We ran PBEsol in FLEUR MaX-R8.1 on 6 crystals of space group P-4m2. What came out is the band gaps you see in the table. Before these runs, the structures had already been relaxed, using PBE. Everything is calculated except the mean atomic mass. That one you read off the formula.

\begin{tabular}{lrr}
\hline
crystal & mean atomic mass (u) & band gap (eV) \\
\hline
GeSn3 & 107.19 & 0.0 \\
Hg2SeS & 128.05 & 0.0 \\
Zn2TeSe & 84.33 & 0.8 \\
AlInP2 & 50.94 & 1.5 \\
Zn2SeS & 60.45 & 1.4 \\
Cd2SeS & 83.96 & 0.6 \\
\hline
\end{tabular}

The band gap and the mean atomic mass mostly pull in opposite directions. The crystals with the larger band gap tend to have the lower mean atomic mass. But look at Zn2TeSe and Cd2SeS. Zn2TeSe has the larger band gap, 0.8 eV against 0.6 eV. Yet its mean atomic mass is higher: 84.33 u against 83.96 u.